Below, the minimum direct gap and surface energy are listed for 12 films that contain nitrogen. These values were obtained from calculations with PBE in Quantum ESPRESSO.

| crystal | crystal structure | film | minimum direct gap (eV) | surface energy (J/m²) |
|---|---|---|---|---|
| BN(10-10) | wurtzite | 13.3 Å | 4.7 | 1.97 |
| AlN(0001) | P6_3/mmc | 10.4 Å | 3.4 | 0.76 |
| LiSi2N3(110) | Cmc2_1 | 4.6 Å | 3.4 | 1.62 |
| GaAl3N4(11-20) | P3m1 | 6.3 Å | 2.4 | 2.03 |
| AlGaPN(11-20) | P3m1 | 3.5 Å | 2.4 | 0.29 |
| HfNF(100) | Pmn2_1 | 5.0 Å | 2.2 | 1.80 |
| Sc4InN5(100) | I4/m | 10.8 Å | 1.2 | 1.47 |
| Al2Ga2PN3(110) | Fmm2 | 9.5 Å | 1.0 | 1.76 |
| Al2PN(11-20) | R3m | 5.2 Å | 0.8 | 0.75 |
| InN(11-20) | wurtzite | 7.1 Å | 0.6 | 1.25 |
| Sc2InN3(10-10) | P-3m1 | 11.2 Å | 0.4 | 2.61 |
| YN(001) | rock salt | 12.3 Å | 0.2 | 0.98 |

- Within this table, the surface energy gives no clear indication of the minimum direct gap.
- For AlN(0001) and Al2PN(11-20), the surface energy is nearly the same, 0.76 J/m² against 0.75 J/m². Their minimum direct gaps, however, are clearly different, 3.4 eV against 0.8 eV.
- The highest surface energy in the table is found for Sc2InN3(10-10) (2.61 J/m²), and the lowest for AlGaPN(11-20) (0.29 J/m²).
- The 3 crystals that contain phosphorus have a mean surface energy of 0.93 J/m², and the others one of 1.61 J/m².